## Results on shear modulus, Debye temperature and effective electron mass for crystals that contain zirconium

Listed below are the shear modulus, Debye temperature and effective electron mass of 9 crystals that contain zirconium. All values are calculated, with PBEsol as the method and VASP 6.6.1 as the program.

| crystal | structure | shear modulus (GPa) | elastic Debye temperature (K) | electron mass (mₑ) |
|---|---|---|---|---|
| CaZrO3 | cubic perovskite | 87.4 | 622 | 0.502 |
| Sr2ZrHfO6 | P4/m | 99.6 | 538 | 0.503 |
| ZrHf2SnO8 | Pmmm | 98.6 | 512 | 0.411 |
| ZrHfGe2O8 | Cm | 58.6 | 452 | 0.528 |
| Sr2ZrPbO6 | Fm-3m | 71.1 | 450 | 0.377 |
| BaZr2SnO6 | Pmm2 | 65.3 | 445 | 0.774 |
| Zr3TiNi4Sn4 | P-43m | 77.6 | 396 | 0.564 |
| Zr3TiPd4Sn4 | P-43m | 59.1 | 326 | 0.588 |
| Zr2HfO6 | C2 | 9.8 | 196 | 0.634 |

Of the crystals in the table, BaZr2SnO6 has the largest effective electron mass, at 0.774 mₑ, and Sr2ZrPbO6 the smallest, at 0.377 mₑ. A higher Debye temperature is, for the most part, accompanied by a smaller effective electron mass.

This does not hold for Sr2ZrHfO6 and Sr2ZrPbO6. The Debye temperature is 538 K for Sr2ZrHfO6 and 450 K for Sr2ZrPbO6, while the effective electron mass is 0.503 mₑ and 0.377 mₑ, so the effective electron mass of Sr2ZrHfO6 is larger. For Sr2ZrPbO6 and BaZr2SnO6, the Debye temperatures agree closely, at 450 K and 445 K, whereas the effective electron masses, 0.377 mₑ and 0.774 mₑ, are clearly distinct. Calculations of this type do not indicate whether each of these crystals can be synthesised. Some are known only on paper.